Calculated here with SevenNet-0 in SevenNet 0.13.0: volume per atom and formation energy of 7 crystals that contain carbon, one row per crystal.

| crystal | structure | volume per atom (Å³) | formation energy (eV/atom) |
|---|---|---|---|
| CaZrC4 | P-1 | 13.3 | -0.08 |
| TiSi7C8 | P3m1 | 10.8 | -0.28 |
| Si3Ge2Sn2C3 | R3m | 16.5 | 0.30 |
| TiSi4C5 | R3m | 10.9 | -0.27 |
| SiCO4 | P2 | 9.9 | -1.83 |
| SnGeSiC | P3m1 | 18.8 | 0.41 |
| CrMoCN | R3m | 9.8 | -0.21 |

Sorting by formation energy roughly sorts by volume per atom as well, with a higher formation energy usually meaning a larger volume per atom. Not every pair follows the tendency. The formation energy of CrMoCN is higher than that of TiSi7C8 (-0.21 eV/atom versus -0.28 eV/atom), while its volume per atom of 9.8 Å³ is smaller than the 10.8 Å³ of TiSi7C8.